**Calculated density and volume per atom of crystals that contain aluminium**

For 12 crystals that contain aluminium, the table gives the density and volume per atom as we calculate them with rev-vdW-DF2, using CP2K 2026.2. We add the mean atomic mass from the formula. It is not a result of the calculations.

```
crystal              density (g/cm³)  mean atomic mass (u)  volume per atom (Å³)
AlIn2Bi2P (I-4m2)                5.9                117.59                  32.9
AlIn2Sb3 (Cm)                    5.0                103.65                  34.3
AlIn2Sb3 (I-4m2)                 5.0                103.65                  34.3
LaAlGe (I4_1md)                  5.6                 79.51                  23.8
AlIn3As2P2 (Pm)                  4.6                 72.90                  26.4
AlGaIn2As2P2 (Fmm2)              4.5                 67.27                  24.9
Ga3AlAs4 (P3m1)                  4.7                 66.98                  23.8
AlGa2InAs2P2 (Pm)                4.3                 61.63                  23.5
Al3Pd2 (P-3m1)                   6.0                 58.76                  16.2
AlP (zinc blende)                2.3                 28.98                  20.8
AlN (wurtzite)                   3.2                 20.49                  10.6
AlBN2 (R3m)                      3.3                 16.45                   8.3
```

Al3Pd2 has the highest density in the table, 6.0 g/cm³, and AlP has the lowest density, 2.3 g/cm³. We see mean atomic mass and density move together in most rows: a crystal with a higher mean atomic mass usually has a higher density.

The tendency does not hold for AlIn3As2P2 and Al3Pd2. Although AlIn3As2P2 has the higher mean atomic mass of the two, 72.90 u against 58.76 u, its density of 4.6 g/cm³ is lower than the 6.0 g/cm³ of Al3Pd2. The larger volume per atom of AlIn3As2P2, 26.4 Å³ compared with 16.2 Å³, explains why it is less dense than Al3Pd2 even though its atoms are heavier. Likewise, AlP shows the higher mean atomic mass (28.98 u, compared with 16.45 u for AlBN2), while its density is lower: 2.3 g/cm³ against 3.3 g/cm³ for AlBN2. Density divides mean atomic mass by volume per atom, and AlP loses on volume: 20.8 Å³ against 8.3 Å³ for AlBN2. That is why it is less dense despite its heavier atoms.